## The effective hole mass, formation energy and band gap of crystals that contain caesium

Using GPAW at the PBEsol level, we obtain the effective hole mass, formation energy and band gap for 11 crystals that contain caesium. The table below summarizes them. We derive the mean atomic mass from the formula alone, not from the calculations.

| crystal | structure | mean atomic mass (u) | hole mass (mₑ) | formation energy (eV/atom) | band gap (eV) |
|---|---|---|---|---|---|
| Cs4Sn3PbCl12 | Im-3m | 76.0 | 0.087 | −1.5160 | 0.79 |
| CsAuI2Cl | I4/mmm | 123.8 | 0.132 | −0.9738 | 0.44 |
| Cs2CdSnBr5Cl | Amm2 | 93.2 | 0.216 | −1.3960 | 0.47 |
| CsBe4P3 | P4/mmm | 32.7 | 0.292 | −0.3928 | 0.69 |
| CsKAgBiI6 | F-43m | 125.0 | 0.297 | −1.0004 | 0.58 |
| CsYSe2 | R-3m | 94.9 | 0.426 | −1.7624 | 1.66 |
| Cs2BaSnBr2Cl4 | I4/mmm | 82.3 | 0.527 | −1.8297 | 3.06 |
| CsNaS | P4/nmm | 62.7 | 1.241 | −1.1156 | 2.54 |
| CsO | Immm | 74.5 | 1.509 | −1.0981 | 1.73 |
| CsSrBr2Cl | Pm | 83.2 | 1.773 | −2.2116 | 4.38 |
| CsIF2 | R-3m | 74.5 | 1.824 | −1.9257 | 2.47 |

The band gap and the effective hole mass largely move together: where the band gap is larger, the effective hole mass is usually larger too. Compare Cs4Sn3PbCl12 with Cs2CdSnBr5Cl. The band gap of Cs4Sn3PbCl12 is larger (0.79 eV against 0.47 eV), while its effective hole mass is smaller (0.087 mₑ against 0.216 mₑ). The tendency fails again for Cs2BaSnBr2Cl4 and CsO. Cs2BaSnBr2Cl4 has the larger band gap, 3.06 eV against 1.73 eV, while its effective hole mass of 0.527 mₑ remains smaller than the 1.509 mₑ we find for CsO. If we separate the 3 crystals that contain tin from the rest, their mean effective hole mass is 0.277 mₑ, against 0.937 mₑ for the remainder. The effective hole mass spans a range from 0.087 mₑ for Cs4Sn3PbCl12 to 1.824 mₑ for CsIF2.

With PBEsol, calculated band gaps typically fall below the measured values.